**Band gap and electronic permittivity for a set of crystals that contain niobium**

The table below gives band gap and electronic permittivity for 8 crystals that contain niobium, calculated with AM05 using VASP 6.6.1. All crystal structures were first relaxed with r2SCAN, and the calculations were then done on those structures. Band gaps calculated with AM05 are usually smaller than measured ones.

| crystal | band gap (eV) | electronic relative permittivity |
|---|---|---|
| LiNbO2 (P6_3/mmc) | 1.618 | 8.51 |
| NbBiO4 (P2/c) | 2.208 | 6.92 |
| TaNbBi2O8 (P2) | 2.341 | 6.60 |
| RbKNb2O6 (R3m) | 2.451 | 5.31 |
| KLiNb2O6 (R3m) | 2.545 | 5.16 |
| CsKNb2O6 (R3m) | 2.792 | 5.01 |
| TaNbGa2O8 (P2) | 3.188 | 5.29 |
| Sc2TaNbO8 (P2) | 3.637 | 5.32 |

Of the crystals listed, Sc2TaNbO8 has the largest band gap (3.637 eV) and LiNbO2 the smallest (1.618 eV). The electronic permittivity and the band gap mostly move in opposite directions: a higher electronic permittivity usually comes with a smaller band gap. Sc2TaNbO8 and KLiNb2O6 are an example where the tendency fails: the electronic permittivity of Sc2TaNbO8 is higher (5.32 against 5.16), and still its band gap, 3.637 eV, is larger than the 2.545 eV found for KLiNb2O6. A nearly equal electronic permittivity does not mean a similar band gap. RbKNb2O6 has 5.31 and 2.451 eV, Sc2TaNbO8 has 5.32 and 3.637 eV.